Calculated values of minimum direct gap and electron affinity for 10 films that contain potassium follow. Method: PBEsol. Program: VASP.

```
crystal         crystal structure                     film  minimum direct gap (eV)  electron affinity (eV)
KNaSe(110)           half-Heusler                   12.9 Å                    1.935                     2.2
RbKH2(001)                      –  11 Å, Rb at the surface                    3.079                     0.7
KTi2AlO6(110)                Amm2                    4.3 Å                    3.248                     3.1
K4ZnAsP(11-20)                R3m                    5.6 Å                    0.596                     1.5
KBiS2(11-20)                 R-3m                   10.2 Å                    1.192                     3.2
KF(110)                         –   11 Å, K at the surface                    4.791                     0.8
KCaCO3F(11-20)              P-6m2                    5.1 Å                    4.094                     1.6
KSeCN(010)                   Pbcm                   13.4 Å                    3.640                     2.0
K4PdPt(11-20)                R-3m                    5.4 Å                    1.084                     1.8
CsKBr2(11-20)               P-3m1                    4.7 Å                    4.418                     1.7
```

Across these crystals, the minimum direct gap does not follow the electron affinity in any clear way.